Here you will find calculated values of the gap between filled and empty levels and maximum atomic spin moment for 8 arsenic-doped crystals. The calculations were done with HSE06 in VASP 6.6.1. Structural relaxation was done beforehand with PBEsol, and the values here were calculated on those structures.

```
crystal	crystal structure	defect	gap between filled and empty levels (eV)	max. spin moment of an atom (μB)
CdSe	wurtzite	As-doped, cell of 36 atoms	0.221	0.21
SiO2	C2	As-doped, cell of 36 atoms	2.578	0.41
GaTe	–	As-doped, sheet, cell of 36 atoms	0.392	0.20
LaAlO3	R-3c	As-doped, cell of 40 atoms	1.027	0.34
Al4Te2SeS	–	As-doped, sheet, cell of 32 atoms	0.708	0.28
HfGeO4	P6_3mc	As-doped, cell of 36 atoms	2.452	0.39
MgTiO3	–	As-doped, sheet, cell of 30 atoms	2.103	0.39
NiCN2	Cmcm	As-doped, cell of 32 atoms	1.600	1.56
```

The largest maximum atomic spin moment in the table belongs to As-doped NiCN2, at 1.56 μB. The smallest belongs to As-doped GaTe, at 0.20 μB. As a general tendency, the maximum atomic spin moment is larger where the gap between filled and empty levels is larger. Not every pair follows the trend. As-doped HfGeO4, whose gap between filled and empty levels is larger than that of As-doped NiCN2 (2.452 eV versus 1.600 eV), has a maximum atomic spin moment of 0.39 μB, which is smaller than the 1.56 μB found for As-doped NiCN2.